Table: formation energy and band gap for crystals of space group P3

We calculate formation energy and band gap for 6 crystals of space group P3 with HSE06, using VASP 6.6.1, and list them below. The formula alone fixes the mean atomic mass, so no calculation enters that column.

\begin{tabular}{lrrr}
\hline
crystal & formation energy (eV/atom) & mean atomic mass (u) & band gap (eV) \\
\hline
Ba2GaIn3O8 & -1.937 & 58.3 & 3.2 \\
Si3SnO8 & -2.561 & 27.6 & 5.5 \\
SiSn3O8 & -1.737 & 42.7 & 4.2 \\
Ba2Al3GaO8 & -2.993 & 39.5 & 5.4 \\
Ba2AlGa3O8 & -2.552 & 45.6 & 5.0 \\
Ba2Al3InO8 & -2.855 & 42.7 & 4.6 \\
\hline
\end{tabular}

The formation energy ranges from −2.993 eV/atom for Ba2Al3GaO8 to −1.737 eV/atom for SiSn3O8. As a rule, where the band gap is larger, the formation energy is lower. Exceptions exist, among them Si3SnO8 and Ba2Al3GaO8. The band gap of Si3SnO8 is larger (5.5 eV versus 5.4 eV), while its formation energy is higher (−2.561 eV/atom versus −2.993 eV/atom).